# Densities of states near the Fermi level of crystals that contain carbon

I ran PBEsol calculations in VASP 6.6.1 for 14 crystals that contain carbon and collected their densities of states near the Fermi level in the table below. Structural relaxation was done separately, with PBE, before the calculations reported here. I derived the mean atomic mass from each formula. It is not an output of the calculations.

```
crystal           mean atomic mass (u)  DOS within 0.2 eV of the Fermi level (states/eV per atom)
LiBC5 (Amm2)                        11                                                       0.02
Si3C2 (Cm)                          22                                                       0.15
SiGeC (C2/m)                        38                                                       0.07
Si3Ge2C (Imm2)                      40                                                       0.09
Al2CuGeC (P3m1)                     40                                                       0.25
Si3Ge2SnC2 (Cm)                     47                                                       0.26
Si2Ge2SnC (Imm2)                    55                                                       0.02
TaNb4CN4 (P-6m2)                    62                                                       0.30
Ge7C (P3m1)                         65                                                       0.08
HfTaNb2C3 (R3m)                     83                                                       0.45
Hf3CN2 (P-3m1)                      96                                                       0.27
HfWSiC (Pmmm)                      101                                                       0.56
Ta3C2 (P6_3/mmc)                   113                                                       0.60
Ta2C (CdI2 type)                   125                                                       0.24
```

The data show a positive link between density of states near the Fermi level and mean atomic mass, although some crystals may not follow it. One exception is Si3C2: its density of states near the Fermi level is higher than that of Si2Ge2SnC (0.15 states/eV per atom against 0.02 states/eV per atom), yet its mean atomic mass is lower (22 u against 55 u). Averaged over the 3 crystals that contain hafnium, the density of states near the Fermi level is 0.43 states/eV per atom, against 0.19 states/eV per atom for the rest.

I cannot judge from these calculations whether each of these crystals can be made. Some exist only as calculated structures on paper.